**The c-axis phonon-limited resistivity at 300 K, volume per atom and electron mean free path at 300 K of crystals that contain copper**

Calculations with r2SCAN in the unnamed plane-wave code gave the c-axis phonon-limited resistivity at 300 K, volume per atom and electron mean free path at 300 K of 9 crystals that contain copper. These values are collected in the table.

\begin{tabular}{lrrr}
\hline
crystal & c-axis phonon-limited resistivity at 300 K (μΩ cm) & volume per atom (Å³) & electron mean free path at 300 K (nm) \\
\hline
Al4CuIr5 (P4/mmm) & 15 & 13.294 & 41 \\
CuPd3 (I4/mmm) & 25 & 14.153 & 10 \\
Al2Cu (P-3m1) & 8 & 14.282 & 22 \\
TaAlCuAg (P4mm) & 15 & 15.176 & 14 \\
Ta3Cu2 (I4/mmm) & 57 & 15.565 & 6 \\
Ti5Al4Cu (P4/mmm) & 50 & 15.639 & 5 \\
ZrCuGe2 (P4/nmm) & 41 & 16.493 & 7 \\
In3NiCu (P3m1) & 9 & 18.246 & 24 \\
In2Cu2SnSb (P-4m2) & 11 & 21.804 & 12 \\
\hline
\end{tabular}

The c-axis phonon-limited resistivity at 300 K is highest for Ta3Cu2 and lowest for Al2Cu. The values are 57 μΩ cm and 8 μΩ cm. In most pairs of crystals, the one with the higher c-axis phonon-limited resistivity at 300 K has the shorter electron mean free path at 300 K. Al4CuIr5 is an exception. Its c-axis phonon-limited resistivity at 300 K is higher than that of Al2Cu, 15 μΩ cm against 8 μΩ cm. Yet its electron mean free path at 300 K is longer, 41 nm against 22 nm.